**Volume per atom, Young's modulus and Poisson's ratio computed for crystals that contain vanadium**

Calculated volume per atom, Young's modulus and Poisson's ratio of 7 crystals that contain vanadium (PET-OMat-S, UPET).

| crystal | volume per atom (Å³) | Young's modulus (GPa) | Poisson's ratio |
|---|---|---|---|
| VMoN2 (Pmm2) | 9.42 | 498.6 | 0.267 |
| TiVCN (P3m1) | 9.53 | 412.2 | 0.250 |
| NbVW2Si4Ge4 (Pmmm) | 14.65 | 304.7 | 0.200 |
| VCr3N4 (Pmmm) | 8.76 | 290.9 | 0.326 |
| VPdPt (Fmm2) | 14.57 | 234.2 | 0.310 |
| V12FeCoNi2 (Fm-3) | 12.62 | 233.9 | 0.295 |
| Ti2V2Si3Ge (Pmmm) | 14.21 | 132.8 | 0.344 |

The Young's modulus ranges from 132.8 GPa for Ti2V2Si3Ge to 498.6 GPa for VMoN2. Where the Poisson's ratio is higher, the Young's modulus is mostly lower. Compared with NbVW2Si4Ge4, VMoN2 has the higher Poisson's ratio (0.267 against 0.200), yet its Young's modulus of 498.6 GPa is higher than the 304.7 GPa of NbVW2Si4Ge4. VCr3N4 and V12FeCoNi2 also depart from the tendency: the Poisson's ratio of VCr3N4 is higher (0.326 against 0.295), but its Young's modulus is higher (290.9 GPa against 233.9 GPa). Averaged over the 3 crystals that contain nitrogen, the Young's modulus is 400.6 GPa. Over the others it is 226.4 GPa.